Crystals that contain aluminium, computed elastic constant C44, volume per atom and density

Below are the elastic constant C44, volume per atom and density of 16 crystals that contain aluminium, each obtained from an LDA calculation in VASP.

```
crystal         structure  C44 (GPa)  volume per atom (Å³)  density (g/cm³)
YAl3O6                 R3     106.81                   9.4             4.71
AlN              wurtzite     115.62                  10.3             3.31
Sc2AlInO6              R3      85.95                  10.7             5.09
AlGa2N3              P3m1      98.63                  10.8             5.33
YAlO3                 R-3      82.35                  10.9             4.98
ScAl4GaN6            P3m1      66.46                  11.0             3.86
AlNi            CsCl type     133.01                  11.4             6.23
Al3NiPd              P3m1      85.11                  14.3             5.70
AlCuAg       half-Heusler       9.03                  16.0             6.85
AlP              wurtzite      36.72                  20.2             2.39
AlAs                 Pa-3      46.46                  20.6             4.11
Al5SbAs2P2          I-4m2      50.88                  22.6             3.44
Al2Ga2InAs5           R3m      34.19                  23.3             4.87
AlGa4In3As8           R3m      30.96                  24.1             5.38
AlGaSbAs              R3m      31.37                  25.1             4.84
Al2SbAs             P-4m2      43.76                  25.5             4.08
```

For AlNi the elastic constant C44 is 133.01 GPa, the highest elastic constant C44 listed. For AlCuAg it is 9.03 GPa, the lowest elastic constant C44 listed. In most cases, the elastic constant C44 is lower where the volume per atom is larger. Al2SbAs has a larger volume per atom than AlCuAg (25.5 Å³ against 16.0 Å³). Its elastic constant C44 is nevertheless higher: 43.76 GPa against 9.03 GPa.